**Calculated formation energy and volume per atom for crystals of space group P3m1 that contain silver**

The table below lists the formation energy and volume per atom of 16 crystals of space group P3m1 that contain silver, which I calculated with PET-OMat-S in UPET.

| crystal | formation energy (eV/atom) | volume per atom (Å³) |
|---|---|---|
| CuAg2Br2Cl | -0.3861 | 22.0 |
| Co5CuAg6 | 0.2713 | 14.6 |
| Li3Ag5 | -0.0884 | 17.3 |
| In2NiAg | 0.1520 | 19.6 |
| Co3NiCu8Ag4 | 0.2091 | 13.2 |
| Ag2BrCl | -0.5290 | 29.5 |
| AlAg | -0.0488 | 17.0 |
| CuAgBr2 | -0.3921 | 26.8 |
| Co2AgRh | 0.1900 | 13.5 |
| Co5CuAg2 | 0.2435 | 12.8 |
| Rb5Ag3 | 0.0987 | 59.0 |
| InAgS2 | -0.3555 | 25.5 |
| In2Ni2Ag | -0.0600 | 17.5 |
| Co3CuAg2 | 0.2613 | 13.5 |
| InAgAu3 | -0.0840 | 21.0 |
| AlCuAg | -0.0185 | 15.1 |

As a rule in this table, a higher formation energy goes together with a smaller volume per atom. An exception is Rb5Ag3: its formation energy is higher than that of Li3Ag5 (0.0987 eV/atom against -0.0884 eV/atom), yet its volume per atom is larger (59.0 Å³ against 17.3 Å³).